**Mean nearest-neighbour distance and density of crystals that contain lead**

Calculated values only: mean nearest-neighbour distance and density of 12 crystals that contain lead, obtained with the unnamed code at the PBEsol level. Mean atomic masses come from the formulas, not from the calculations. Not all of these crystals are known to be makeable. The calculations do not tell, and some exist only on paper.

```
crystal	mean nearest-neighbour distance (Å)	density (g/cm³)	mean atomic mass (u)
CoPb2 (I4/mcm)	2.814	13.01	157.8
CuPb2O3 (Immm)	2.144	9.83	87.7
Pb3O4 (Pbam)	2.238	9.79	97.9
ZrHf2Pb3O9 (P4/mmm)	2.232	9.56	80.9
HgPbF3 (R3c)	2.416	9.00	93.0
ZrNb2Pb3O9 (Cmmm)	2.185	8.54	69.5
GePb2C (P3m1)	2.446	8.45	124.8
BaZrHfPbO6 (Pmmm)	2.243	8.25	71.0
Sn2Pb2Te3Se (Pmmm)	3.109	7.44	139.2
AlGePbH (P3m1)	2.113	6.95	77.0
Sn2Pb3S5 (R-3m)	2.909	6.81	101.9
LaNbPb2S5O (Pmm2)	2.448	5.41	82.3
```

Broadly, where the mean atomic mass is higher, the mean nearest-neighbour distance is larger too. Compare CuPb2O3 with BaZrHfPbO6. The mean atomic mass of CuPb2O3 is 87.7 u, that of BaZrHfPbO6 71.0 u, and yet the mean nearest-neighbour distance of CuPb2O3 (2.144 Å) is smaller than that of BaZrHfPbO6 (2.243 Å). At 3.109 Å, the mean nearest-neighbour distance of Sn2Pb2Te3Se is the largest in the set, while AlGePbH sits at the bottom with 2.113 Å.